Table of calculated lattice parameter b and lattice parameter a: crystals of space group Fddd

Listed below are the lattice parameter b and lattice parameter a of 6 crystals of space group Fddd, as calculated with r2SCAN in GPAW.

| crystal | b (Å) | a (Å) |
|---|---|---|
| RbC8 | 8.5725 | 4.95 |
| TiGe2 | 8.6051 | 5.03 |
| Al2Ru | 7.9932 | 4.71 |
| TaSi2 | 8.5474 | 4.78 |
| HfSi2 | 8.6020 | 5.04 |
| TiSi2 | 8.2271 | 4.78 |

Values of the lattice parameter b range from 7.9932 Å for Al2Ru to 8.6051 Å for TiGe2. In most cases, the lattice parameter b is larger where the lattice parameter a is larger. One deviation is seen for HfSi2 compared with TiGe2: the lattice parameter a is larger for HfSi2 (5.04 Å) than for TiGe2 (5.03 Å), whereas the lattice parameter b of HfSi2 (8.6020 Å) is smaller than that of TiGe2 (8.6051 Å).